## Hydrogen interstitials: maximum shift of a host atom and defect formation energy

We calculated the maximum shift of a host atom and defect formation energy of 15 hydrogen interstitials with SevenNet-0, using SevenNet 0.13.0, and the results are listed below.

| crystal | crystal structure | defect | max. shift of a host atom (Å) | defect formation energy (eV) |
|---|---|---|---|---|
| Y | hcp | H interstitial, cell of 37 atoms | 0.0 | -1.007 |
| Hf | hcp | H interstitial, cell of 37 atoms | 0.1 | -0.640 |
| RuSi | P2_13 | H interstitial, cell of 33 atoms | 0.1 | 0.641 |
| W5Mo2C7 | Cm | H interstitial, cell of 43 atoms | 0.1 | 1.719 |
| Al3GaO6 | R3 | H interstitial, cell of 41 atoms | 0.2 | 1.673 |
| LiCl | rock salt | H interstitial, cell of 33 atoms | 0.3 | 2.128 |
| GaInO3 | R32 | H interstitial, cell of 41 atoms | 0.3 | 0.399 |
| ScAlGa4As6 | Cm | H interstitial, cell of 37 atoms | 0.3 | -0.047 |
| BN | wurtzite | H interstitial, cell of 37 atoms | 0.3 | 1.533 |
| In2O3 | Ia-3 | H interstitial, cell of 41 atoms | 0.4 | 0.114 |
| GeSn3O8 | Immm | H interstitial, cell of 25 atoms | 0.4 | 0.380 |
| Ga4InSb5 | R3m | H interstitial, cell of 31 atoms | 0.5 | 0.576 |
| BaNb2PbO6 | Fm-3m | H interstitial, cell of 31 atoms | 0.6 | 0.962 |
| Sr3Ir2O7 | Ccce | H interstitial, cell of 49 atoms | 0.6 | -0.059 |
| Cd3As2 | P4_2/nmc | H interstitial, cell of 41 atoms | 0.7 | 0.335 |

The defect formation energy ranges from -1.007 eV for the H interstitial in Y up to 2.128 eV for the H interstitial in LiCl. In this table there is no clear relation between defect formation energy and maximum shift of a host atom.

The defect energies are for neutral defects, with atoms exchanged with the pure elements.